Here are 11 phosphorus-doped crystals with their change in volume per atom, distance to the site's neighbours and substitution energy. The values come from PET-OMat-S calculations run in UPET 0.3.1.

```
crystal,crystal structure,defect,change in volume (%),mean distance to neighbours (Å),substitution energy (eV)
ZnGaNO,Pca2_1,"P-doped, cell of 32 atoms",3.96,2.2505,1.457
GaInN2,P3m1,"P-doped, cell of 36 atoms",3.41,2.3473,0.725
Sn3Te2Se,P-3m1,"P-doped, −0.75% biaxial strain in the (0001) plane, cell of 24 atoms",-1.66,2.8886,0.941
LaB4C2,Amm2,"P-doped, cell of 28 atoms",4.54,1.9737,1.358
Ge3C,P-4m2,"P-doped, cell of 32 atoms",3.60,2.4008,-1.379
Si3Ge4,Imm2,"P-doped, cell of 28 atoms",0.00,2.4360,0.268
CdPbTeSe,R3m,"P-doped, +3% biaxial strain in the (0001) plane, cell of 28 atoms",-1.04,2.8039,1.242
BeCd3S4,P-43m,"P-doped, cell of 32 atoms",0.58,2.1506,1.939
CoSbS,P2_13,"P-doped, cell of 24 atoms",-0.13,2.3650,0.369
TaSi5C6,P3m1,"P-doped, cell of 48 atoms",2.27,2.1583,1.337
Si9Ge,R3m,"P-doped, cell of 40 atoms",-0.49,2.3702,0.147
```

The distance to the site's neighbours ranges from 1.9737 Å for P-doped LaB4C2 up to 2.8886 Å for P-doped Sn3Te2Se. Going up in distance to the site's neighbours, the change in volume per atom mostly goes down: a larger distance to the site's neighbours tends to come with a smaller change in volume per atom.

It doesn't hold for P-doped Ge3C and P-doped BeCd3S4. With 2.4008 Å against 2.1506 Å, P-doped Ge3C has the larger distance to the site's neighbours of the two, yet its change in volume per atom (3.60 %) is larger than that of P-doped BeCd3S4 (0.58 %). P-doped Si3Ge4 and P-doped Si9Ge are another exception: P-doped Si3Ge4 has the larger distance to the site's neighbours (2.4360 Å against 2.3702 Å), but its change in volume per atom is larger (0.00 % against -0.49 %). Taking the 3 crystals that contain carbon as one group, their mean distance to the site's neighbours is 2.1776 Å, while the other crystals average 2.4515 Å. A similar distance to the site's neighbours doesn't mean a similar change in volume per atom here. P-doped Ge3C and P-doped CoSbS have 2.4008 Å and 2.3650 Å, but 3.60 % and -0.13 %.

For the defect energies, the atoms are taken from or given to the pure elements, and the defects carry no charge.